## Calculated volume per atom, formation energy and density for crystals that contain gallium

Below are 10 crystals that contain gallium. Their volume per atom, formation energy and density come from calculations with PBE, run in VASP 6.6.1. The mean atomic mass is not a calculated result. It follows directly from the formula of each crystal.

```
crystal              mean atomic mass (u)  volume per atom (Å³)  formation energy (eV/atom)  density (g/cm³)
AlGaSe3 (R3c)                       66.72                21.654                     -0.5828              5.1
Li3NbGa3O8 (R-3m)                   30.06                10.520                     -1.9524              4.7
GaPb3PO7 (P6_3mc)                   69.52                16.922                     -1.5782              6.8
Sc2GaN3 (C2/c)                      33.61                11.036                     -1.2201              5.1
Al5GaSb6 (P31m)                     77.93                30.202                     -0.1571              4.3
Al2GaAs3 (P-3m1)                    58.08                19.017                     -0.1469              5.1
Ga2InAsN2 (I-4m2)                   59.53                16.795                     -0.0248              5.9
GaAlP2 (F-43m)                      39.66                20.860                     -0.5244              3.2
CaGa5 (F-43m)                       64.78                20.674                     -0.1885              5.2
GaIn4Sb3As2 (I-4m2)                104.41                32.357                     -0.1468              5.4
```

On the whole, a larger volume per atom goes with a higher mean atomic mass in this table. A few crystals may not follow this. Not every pair fits. Compare GaAlP2 (volume per atom 20.860 Å³, mean atomic mass 39.66 u) with GaPb3PO7 (volume per atom 16.922 Å³, mean atomic mass 69.52 u). The volume per atom is larger for GaAlP2, and yet the mean atomic mass is lower. GaIn4Sb3As2 has the largest volume per atom in the table, 32.357 Å³. At the other end, Li3NbGa3O8 has the smallest volume per atom, 10.520 Å³.